# A table of computed outward shift of the neighbours and maximum shift of a host atom for point defects in crystals that contain tantalum

We report the outward shift of the neighbours and maximum shift of a host atom of 15 point defects in crystals that contain tantalum. All values were computed with PET-OMat-S+D3(BJ) in UPET 0.3.1.

```
crystal,crystal structure,defect,mean outward shift of neighbours (Å),max. shift of a host atom (Å)
TaAs,I4_1md,"Ta-on-As antisite, cell of 36 atoms",0.067,0.2
TaNb3P4,C2,"P-on-Ta antisite, cell of 32 atoms",-0.006,0.1
LuTaO4,P2/c,"Lu vacancy, cell of 23 atoms",0.251,0.8
MgHfTa2O8,C2,"Ta vacancy (site 1 of 2), cell of 23 atoms",0.320,0.4
Li2TaNbO6,R3,"Nb-on-Li antisite (site 1 of 2), cell of 40 atoms",-0.034,0.2
Ba2LaTaO6,Pmm2,"La-on-Ba antisite, cell of 30 atoms",-0.168,0.6
TaNbAl2N4O2,P1,"N vacancy (site 4 of 4), cell of 29 atoms",-0.126,0.3
TaNbP2,Imm2,"P vacancy (next to 4 Nb and 2 Ta), cell of 35 atoms",-0.007,0.0
Li16TaNbP8O,R3,"Li vacancy (site 3 of 8), cell of 26 atoms",0.184,0.4
TaInO4,P2/c,"Ta vacancy, cell of 23 atoms",0.181,0.4
TaI2Cl2,Immm,"I vacancy (site 2 of 2), cell of 29 atoms",0.172,0.3
K2TaNbO6,Fm-3m,"K vacancy, cell of 39 atoms",0.017,0.1
LiTaO3,R3c,"Ta vacancy, cell of 39 atoms",0.210,0.6
Ta2O5,C2/c,"Ta vacancy, cell of 27 atoms",-0.246,1.7
ScTaS6,Pm,"S vacancy (site 6 of 6), cell of 31 atoms",0.085,0.1
```

We find no clear trend between the outward shift of the neighbours and the maximum shift of a host atom. At 0.320 Å, the Ta vacancy in MgHfTa2O8 shows the largest outward shift of the neighbours of the set. The Ta vacancy in Ta2O5 shows the smallest, with -0.246 Å.